Crystals of space group P-3m1: formation energy, minimum optical phonon frequency, volume per atom and Poisson's ratio

The table lists the formation energy, minimum optical phonon frequency, volume per atom and Poisson's ratio of 6 crystals of space group P-3m1, all calculated with revPBE in SIESTA.

```
crystal    formation energy (eV/atom)  min. optical phonon at Γ (cm⁻¹)  volume per atom (Å³)  Poisson's ratio
AlMoN2                        -0.7148                           217.21                  9.46           0.2128
TiMoN2                        -1.0345                           218.10                 10.04           0.2199
YIn2N3                        -0.4174                            91.16                 13.96           0.2617
ScAlAg2O4                     -1.9785                            39.34                 13.10           0.3517
RuMoN2                         0.0673                          -126.02                 10.14           0.3517
YSc2N3                        -1.8813                           140.48                 12.79           0.1940
```

In most cases, a higher Poisson's ratio went with a lower minimum optical phonon frequency. One counterexample was TiMoN2, whose Poisson's ratio of 0.2199 was higher than that of YSc2N3, at 0.1940. Its minimum optical phonon frequency, 218.10 cm⁻¹, was nevertheless higher than the 140.48 cm⁻¹ found for YSc2N3. A negative frequency in the following table was the record of an imaginary phonon mode. Such a mode showed that the structure could not remain stable in the form that was computed.